Calculations with TPSS in VASP 6.6.1 gave density of states near the Fermi level and Fermi velocity for 16 crystals of space group P3m1, as tabulated below. Geometries come from an earlier relaxation with PBE.

```
crystal	DOS within 0.2 eV of the Fermi level (states/eV per atom)	mean Fermi velocity (×10⁵ m/s)
ReMo	1.114	3.739
FeCoPd	1.108	2.632
CoPdPt	1.064	3.803
HfNbN2	0.666	2.827
InAgSn	0.437	9.711
InAuSn	0.416	10.560
TaVN2	0.402	2.605
Hg2BiBr	0.395	6.283
TaRuN2	0.383	5.376
GaAuTe2	0.303	3.297
Hg2AsBr	0.292	6.396
Hg2PBr	0.275	6.165
TaNbN2	0.250	3.374
GaAuSe2	0.229	3.725
Si3C	0.209	5.210
In2CO	0.191	4.223
```

The data show no consistent pattern between Fermi velocity and density of states near the Fermi level. Values of density of states near the Fermi level range from 0.191 states/eV per atom for In2CO to 1.114 states/eV per atom for ReMo. FeCoPd (Fermi velocity 2.632 ×10⁵ m/s, density of states near the Fermi level 1.108 states/eV per atom) and TaVN2 (Fermi velocity 2.605 ×10⁵ m/s, density of states near the Fermi level 0.402 states/eV per atom) match closely in Fermi velocity but not in density of states near the Fermi level.